This table holds 19 films with (110) faces. Its columns give the mean nearest-neighbour distance and work function. All values came from PBEsol calculations in Quantum ESPRESSO.

| crystal | crystal structure | film | mean nearest-neighbour distance (Å) | work function (eV) |
|---|---|---|---|---|
| Ba3Sr(110) | Fm-3m | 3.4 Å | 4.1735 | 2.399 |
| Na11Au4Bi5(110) | – | 13 Å, Au at the surface | 3.0205 | 3.860 |
| InTe(110) | rock salt | 13.1 Å | 3.0053 | 4.367 |
| ZnSnSb2(110) | I-42d | 6.7 Å | 2.6715 | 4.711 |
| TiOs(110) | CsCl type | 8.7 Å | 2.5885 | 4.785 |
| NbAs(110) | I4_1md | 8.5 Å | 2.5546 | 4.097 |
| ZrSi(110) | Cmcm | 10.5 Å | 2.5542 | 2.800 |
| ZrPtSi(110) | half-Heusler | 6.4 Å | 2.5264 | 3.967 |
| TiRh2W(110) | P4/mmm | 3.9 Å | 2.5158 | 4.404 |
| ZnCu(110) | CsCl type | 10.3 Å | 2.4985 | 4.782 |
| ZnNiSb(110) | half-Heusler | 8.3 Å | 2.4664 | 4.651 |
| FeCoNi2(110) | Pmmm | 4.0 Å | 2.3809 | 5.205 |
| CoRuSi2(110) | P4/mmm | 4.1 Å | 2.3643 | 5.067 |
| TiNiSi(110) | half-Heusler | 5.9 Å | 2.3162 | 4.242 |
| CoNiSiGe(110) | Pmc2_1 | 8.4 Å | 2.2499 | 4.563 |
| ZrTiN2(110) | P4/mmm | 4.4 Å | 2.1074 | 2.550 |
| HfTiNbN3(110) | I4mm | 8.7 Å | 2.1049 | 2.751 |
| NbO(110) | Pm-3m | 3.9 Å | 1.9895 | 3.194 |
| SrB6(110) | Pm-3m | 14.7 Å | 1.8761 | 4.960 |

The largest work function belonged to FeCoNi2(110). It came to 5.205 eV. The smallest belonged to Ba3Sr(110), at 2.399 eV. Knowing the work function did not help to predict the mean nearest-neighbour distance here. The two were not clearly related. Among the crystals that contain zirconium, 3 in all, the work function averaged 3.106 eV. The remaining crystals averaged 4.252 eV.